For 11 crystals of space group P-43m, we calculated band gap, formation energy and volume per atom with rev-vdW-DF2 as implemented in CP2K, and the results are collected below.

| crystal | band gap (eV) | formation energy (eV/atom) | volume per atom (Å³) |
|---|---|---|---|
| InB3N4 | 3.43 | -0.3160 | 8.21 |
| Mg3CdSe4 | 1.70 | -1.0450 | 27.85 |
| Ti4PdPt3Ge4 | 0.91 | -0.7807 | 17.79 |
| In4Sb3N | 0.00 | 0.1214 | 30.40 |
| Ga3InSb4 | 0.00 | -0.0979 | 31.76 |
| Ti4Pd3PtGe4 | 0.68 | -0.6517 | 17.66 |
| Ti3SiGe4 | 0.00 | 0.4364 | 24.62 |
| Mg3HgSe4 | 1.16 | -0.9267 | 28.05 |
| Al4Sb3N | 0.00 | -0.2150 | 23.67 |
| Mg3ZnSe4 | 1.90 | -1.0741 | 26.26 |
| LiAuSb | 0.00 | -0.1505 | 22.84 |

As a rule, crystals with a larger band gap here have a lower formation energy, though not every pair follows it. Look at InB3N4 and Mg3HgSe4 to see that the rule is not strict: InB3N4 has a larger band gap (3.43 eV against 1.16 eV), but a higher formation energy (-0.3160 eV/atom against -0.9267 eV/atom). Look at Mg3ZnSe4 1.90 eV, Mg3CdSe4 1.70 eV, Mg3HgSe4 1.16 eV: a single element moves down its group, and the band gap goes down every time.